### Elastic constant C11, mean nearest-neighbour distance and longitudinal speed of sound for a set of crystals of space group P4/mmm

All values in the table are calculated. They cover the elastic constant C11, mean nearest-neighbour distance and longitudinal speed of sound of 11 crystals of space group P4/mmm and come from PET-MAD-S 1.6 runs in UPET.

<table>
<tr><th>crystal</th><th>C11 (GPa)</th><th>mean nearest-neighbour distance (Å)</th><th>longitudinal speed of sound (km/s)</th></tr>
<tr><td>TaNb2Mo3</td><td>284</td><td>2.79</td><td>4.8</td></tr>
<tr><td>Mg3BN3</td><td>276</td><td>1.75</td><td>8.3</td></tr>
<tr><td>Sc2GaN3</td><td>427</td><td>2.17</td><td>8.9</td></tr>
<tr><td>ScInN2</td><td>391</td><td>2.29</td><td>7.5</td></tr>
<tr><td>Sr2VAlO6</td><td>326</td><td>2.02</td><td>8.1</td></tr>
<tr><td>Rb4HCl3</td><td>27</td><td>3.20</td><td>3.2</td></tr>
<tr><td>NaInICl</td><td>24</td><td>3.10</td><td>2.7</td></tr>
<tr><td>CsTlF2</td><td>43</td><td>2.90</td><td>2.7</td></tr>
<tr><td>GeSnS2</td><td>95</td><td>2.82</td><td>4.5</td></tr>
<tr><td>Ag3Au</td><td>136</td><td>2.91</td><td>3.3</td></tr>
<tr><td>AgIr2W</td><td>313</td><td>2.72</td><td>4.1</td></tr>
</table>

The largest mean nearest-neighbour distance belongs to Rb4HCl3 (3.20 Å), the smallest mean nearest-neighbour distance to Mg3BN3 (1.75 Å). In most cases a crystal with a larger mean nearest-neighbour distance has a lower longitudinal speed of sound. Compare Rb4HCl3 and CsTlF2: 3.20 Å against 2.90 Å for the mean nearest-neighbour distance, but 3.2 km/s against 2.7 km/s for the longitudinal speed of sound, so the longitudinal speed of sound of Rb4HCl3 is higher despite its larger mean nearest-neighbour distance.